# Lattice parameter c and Young's modulus of crystals with the wurtzite structure

The table below gives the lattice parameter c and Young's modulus of 8 crystals with the wurtzite structure. I calculated all values with PET-MAD-S 1.6+D3(BJ) in UPET 0.3.1.

```
crystal	c (Å)	Young's modulus (GPa)
BN	4.200	850
ZnO	5.197	110
GeC	5.292	350
InN	5.684	144
InP	6.821	77
InAs	7.053	68
MgTe	7.424	33
InSb	7.571	53
```

Crystals with a larger lattice parameter c mostly have a lower Young's modulus. The tendency does not hold for GeC and ZnO. The lattice parameter c is 5.292 Å for GeC and 5.197 Å for ZnO, so it is larger for GeC, whereas the Young's modulus of GeC (350 GPa) is higher than that of ZnO (110 GPa). Of the crystals in the table, 4 contain indium. Their mean Young's modulus is 86 GPa, compared with 336 GPa for the remaining ones. The Young's modulus ranges from 33 GPa for MgTe to 850 GPa for BN.